## Calculated change in volume per atom and distance to the site's neighbours of point defects in crystals that contain titanium

We ran PBEsol calculations in GPAW for 15 point defects in crystals that contain titanium. The table shows the resulting change in volume per atom and distance to the site's neighbours.

| crystal | crystal structure | defect | change in volume (%) | mean distance to neighbours (Å) |
|---|---|---|---|---|
| TiPd2MoSi4 | P4/mmm | Au-doped, cell of 32 atoms | 0.889 | 2.8615 |
| KLaTi2O6 | P4/mmm | 8.33% Cl | 5.647 | 2.3636 |
| SrTi2PbO6 | P4mm | 8.33% Cl | 10.193 | 2.3751 |
| TiGe3O8 | Cmmm | N-doped, cell of 24 atoms | 0.825 | 1.9415 |
| TiPtGe | half-Heusler | La-doped, cell of 24 atoms | 4.646 | 2.7546 |
| Ti2SiGe | Cmmm | 6.25% Nb | 0.594 | 2.7988 |
| Hf3Ti4TaSi8 | Pm | 12.5% Al | 1.496 | 2.6412 |
| TiFe | CsCl type | 6.25% Co | 0.091 | 2.5408 |
| Ti2Si3Ge | C222 | 5.56% Ga | 0.667 | 2.7055 |
| TiSn3S8 | R-3m | In-doped, cell of 24 atoms | -0.103 | 2.6171 |
| KTiCuN2 | P-4m2 | 16.7% Sr | -1.598 | 2.7597 |
| TiNbSi4 | Amm2 | 25% Ge | 3.047 | 2.6194 |
| TiAl10Mo | P312 | Hg-doped, cell of 36 atoms | 1.333 | 2.8663 |
| Ti5Si3 | P6_3/mcm | 8.33% Ge | 0.350 | 2.7201 |
| Ti4TeS3 | P-6m2 | 25% W | -1.027 | 2.4311 |

- The distance to the site's neighbours is largest for Hg-doped TiAl10Mo, with 2.8663 Å, and smallest for N-doped TiGe3O8, with 1.9415 Å.
- We see no clear link between the change in volume per atom and the distance to the site's neighbours here.
- For the 3 crystals that contain oxygen, the distance to the site's neighbours averages 2.2267 Å. The remaining crystals average 2.6930 Å.